**Calculated elastic constant C44, Young's modulus, elastic constant C33 and elastic constant C11 of crystals of space group R3m**

This table covers 11 crystals of space group R3m. The elastic constant C44, Young's modulus, elastic constant C33 and elastic constant C11 shown for each were calculated with PET-OMat-S, with UPET 0.3.1 as the code.

```
crystal	C44 (GPa)	Young's modulus (GPa)	C33 (GPa)	C11 (GPa)
B4AsPN2	150.8	343	532.0	338.55
Zr2Hf2N3	69.9	245	369.0	353.77
Y2Sc2GaN5	72.1	188	353.5	316.06
Ti3TaCo8	91.9	255	341.4	328.73
Al2B3As5	47.2	141	221.8	163.82
Al2CuAg	49.1	117	202.1	148.09
Mn2FeCuSb2	39.8	104	145.2	145.34
Mn2NiAuPb2	22.3	53	99.3	97.77
InPd2BiSb2	16.4	42	94.5	97.76
MgZn3CdTe5	14.1	43	73.8	61.17
CdTe	11.2	35	59.0	51.88
```

- Broadly speaking, the crystals whose Young's modulus is higher are also the ones whose elastic constant C44 is higher.
- For Zr2Hf2N3 against Y2Sc2GaN5 it works the other way: the higher Young's modulus belongs to Zr2Hf2N3 (245 GPa against 188 GPa), but the elastic constant C44 of Zr2Hf2N3 is lower (69.9 GPa against 72.1 GPa).
- For the Young's modulus, the range runs from 35 GPa for CdTe up to 343 GPa for B4AsPN2.
- Among the 3 crystals that contain nitrogen, the mean Young's modulus comes to 259 GPa. The other crystals reach a mean of 99 GPa.

One limit to keep in mind: calculations of this kind do not show whether a crystal can be made, and some of these exist only on paper.